Calculated values of ionisation energy and band gap are given for 9 films with (001) faces. All calculations were carried out in the unnamed plane-wave code at the PBE level.

```
crystal      crystal structure              film  ionisation energy (eV)  band gap (eV)
AgReO4(001)             I4_1/a             8.7 Å                   7.500           2.44
CaBr2(001)              rutile             4.4 Å                   7.327           4.73
MoPbO4(001)             I4_1/a            15.4 Å                   7.204           2.77
RbBH4(001)               F-43m            10.4 Å                   6.545           5.60
TiO2(001)             I4_1/amd            19.4 Å                   6.236           1.43
MgSiO3(001)               C2/m            16.7 Å                   6.026           2.68
MgTe(001)            rock salt            11.9 Å                   5.051           0.77
FeSiO3(001)               C2/c             9.9 Å                   4.898           0.23
Sn(001)                diamond  11.6 Å, H-capped                   4.825           0.30
```

Of the crystals listed, AgReO4(001) has the highest ionisation energy, 7.500 eV, and Sn(001) has the lowest ionisation energy, 4.825 eV. A broad positive relation between ionisation energy and band gap is observed: a higher ionisation energy mostly goes with a larger band gap. A counterexample is AgReO4(001), whose ionisation energy (7.500 eV) is higher than that of RbBH4(001) (6.545 eV) but whose band gap (2.44 eV) is smaller than the value for RbBH4(001) (5.60 eV).